Calculations with PET-OMat-S in UPET 0.3.1 give the defect formation energy and outward shift of the neighbours of 21 point defects in crystals that contain selenium, collected in the table.

```
crystal	crystal structure	defect	defect formation energy (eV)	mean outward shift of neighbours (Å)
AlInCu2Se4	P-3m1	Al vacancy, cell of 31 atoms	3.45	0.1
Ge6TeSe5	Cm	Se vacancy (site 3 of 3), cell of 35 atoms	2.19	-0.3
PtTeSe	P3m1	Se-on-Pt antisite, cell of 27 atoms	1.79	0.2
Zn4TeSe2S	I-42m	Se-on-S antisite, cell of 32 atoms	0.19	0.1
ZnSe	R3m	Se vacancy (site 2 of 4), cell of 31 atoms	3.49	-0.2
Hf3Se2S4	–	S vacancy (site 2 of 2), sheet, cell of 26 atoms	3.26	0.3
CdPbTeSe	R3m	Te vacancy, cell of 27 atoms	1.31	0.2
CsFeSe2	Immm	Cs vacancy, cell of 31 atoms	2.17	0.0
Pb3SeS2	I4/mmm	Se vacancy, cell of 29 atoms	2.10	-0.1
AlCuSiSe4	I-4	Al vacancy, cell of 34 atoms	3.53	-0.4
FeCu2Se2S	P3m1	Se vacancy (site 2 of 4), cell of 35 atoms	0.93	-0.6
MgZnSe2	Cm	Mg vacancy (site 2 of 2), +0.8% biaxial strain in the (10-10) plane, cell of 31 atoms	4.44	-0.1
NbWSeS3	–	W vacancy, sheet, cell of 35 atoms	5.40	0.1
In5AgSe4S4	P-42m	In vacancy (next to 4 S), cell of 27 atoms	3.73	0.0
GaSe	–	Se-on-Ga antisite, sheet, cell of 36 atoms	3.92	0.2
Cd2SeS	P3m1	S vacancy, cell of 35 atoms	2.68	-0.2
AlAgSe2	I-42d	Ag vacancy, cell of 31 atoms	0.35	-0.1
Pb4Te2SeS	Pmm2	S-on-Se antisite, cell of 32 atoms	0.11	-0.1
Pb4SeS3	Pm-3m	Se-on-Pb antisite (next to 4 S and 2 Se), cell of 32 atoms	2.56	0.0
MgCdHgSe3	P3m1	Hg-on-Mg antisite, cell of 24 atoms	2.14	0.1
As2Se3	–	Se vacancy (site 1 of 3), sheet, cell of 29 atoms	0.90	-0.2
```

Across these crystals, the defect formation energy does not follow the outward shift of the neighbours in any evident way. The mean defect formation energy is 1.12 eV among the 5 crystals that contain tellurium and 2.82 eV among the others. At the extremes of defect formation energy lie the W vacancy in NbWSeS3, with 5.40 eV, and the S-on-Se antisite in Pb4Te2SeS, with 0.11 eV. All defects are neutral, and their energies refer to atoms exchanged with the pure elements.